# Crystals of space group Cmcm: Poisson's ratio, volume per atom, band gap and shear modulus

The table lists the Poisson's ratio, volume per atom, band gap and shear modulus of 6 crystals of space group Cmcm, calculated with PBE+D3(BJ) in the unnamed plane-wave code.

```
crystal,Poisson's ratio,volume per atom (Å³),band gap (eV),shear modulus (GPa)
SiPbO3,0.254,11.2,0.7,76.37
PbGeO3,0.253,12.4,1.6,64.70
AuO2,0.245,14.1,0.0,22.69
SnPbO3,0.286,14.2,1.9,46.72
HfTe5,0.301,32.1,0.0,12.32
ZrTe5,0.307,32.2,0.0,11.83
```

Of the crystals listed, 3 contain lead. Their mean band gap is 1.4 eV, against 0.0 eV for the remaining entries. Crystals with a higher shear modulus tend to have a larger band gap as well. An exception to this tendency is SiPbO3: its shear modulus is higher than that of SnPbO3 (76.37 GPa against 46.72 GPa), yet its band gap is smaller (0.7 eV against 1.9 eV).